## Table of formation energy, maximum zone-centre phonon frequency without LO shift and mean nearest-neighbour distance for crystals of space group P4mm

The values below were calculated, not measured. They cover formation energy, maximum zone-centre phonon frequency without LO shift and mean nearest-neighbour distance for 9 crystals of space group P4mm and were obtained with PET-OMat-S in UPET 0.3.1.

| crystal | formation energy (eV/atom) | max. phonon at Γ, no LO shift (cm⁻¹) | mean nearest-neighbour distance (Å) |
|---|---|---|---|
| NiPtSi2 | -0.48 | 393.17 | 2.37 |
| Ti3TaNb4Ru8 | -0.41 | 283.98 | 2.69 |
| CoPt3Si2Ge2 | -0.38 | 329.28 | 2.48 |
| TaNi2Si | -0.30 | 322.40 | 2.46 |
| TiAlCu2 | -0.20 | 296.03 | 2.56 |
| MnFeCoPd | -0.06 | 252.30 | 2.53 |
| MnFe4Ni3Pd2 | -0.04 | 266.36 | 2.55 |
| Zn2SnAsP | 0.01 | 216.90 | 2.59 |
| ZrMnCu2 | 0.03 | 233.79 | 2.65 |

Where the maximum zone-centre phonon frequency without LO shift was higher, the mean nearest-neighbour distance was mostly smaller. Against this tendency, Ti3TaNb4Ru8 had a higher maximum zone-centre phonon frequency without LO shift than MnFeCoPd (283.98 cm⁻¹ and 252.30 cm⁻¹) but a larger mean nearest-neighbour distance (2.69 Å and 2.53 Å).